### Crystals of space group P3m1 that contain tellurium, calculated lattice parameter a and formation energy

We calculated the lattice parameter a and formation energy of 18 crystals of space group P3m1 that contain tellurium with rVV10, using the unnamed plane-wave code. The results are collected in the table. We did not compute the mean atomic mass. It was obtained from the chemical formula.

\begin{tabular}{lrrr}
\hline
crystal & mean atomic mass (u) & a (Å) & formation energy (eV/atom) \\
\hline
ReW3TeS7 & 90.8 & 3.23 & -0.68 \\
Mo4TeS7 & 61.3 & 3.26 & -0.84 \\
W3Te2Se4 & 124.7 & 3.43 & -0.06 \\
Ta2W2Te3Se2S3 & 113.9 & 3.45 & -0.50 \\
TaMoTeSe3 & 106.9 & 3.49 & -0.55 \\
TaW3Te4Se4 & 129.9 & 3.51 & -0.25 \\
W2Sn2Te3SeS4 & 99.6 & 3.53 & -0.19 \\
Mo4Te7Se & 113.0 & 3.57 & -0.22 \\
Ta3WTe4Se4 & 129.4 & 3.57 & -0.37 \\
Hf3WTe4S4 & 113.2 & 3.59 & -0.74 \\
W2MoTe6 & 136.6 & 3.60 & -0.04 \\
Hf2TeS3 & 96.8 & 3.63 & -1.25 \\
Ge2TeSe2S & 77.1 & 3.63 & -0.09 \\
Ta2Sn2TeSeS6 & 83.2 & 3.64 & -0.62 \\
Zr2TeSe2S & 83.3 & 3.76 & -1.15 \\
Hf2Te3Se & 136.5 & 3.88 & -0.74 \\
Zr4Te7Se & 111.4 & 3.94 & -0.78 \\
GaSn2SbTe5 & 118.5 & 4.39 & -0.20 \\
\hline
\end{tabular}

The lattice parameter a ranged from 3.23 Å for ReW3TeS7 to 4.39 Å for GaSn2SbTe5. No clear trend linked the lattice parameter a to the formation energy in this set of crystals. For the 3 crystals that contain tin, the mean lattice parameter a came to 3.85 Å, compared with 3.57 Å for the others. Although their lattice parameters a were close, 3.60 Å for W2MoTe6 and 3.64 Å for Ta2Sn2TeSeS6, the formation energy differed clearly: −0.04 eV/atom against −0.62 eV/atom.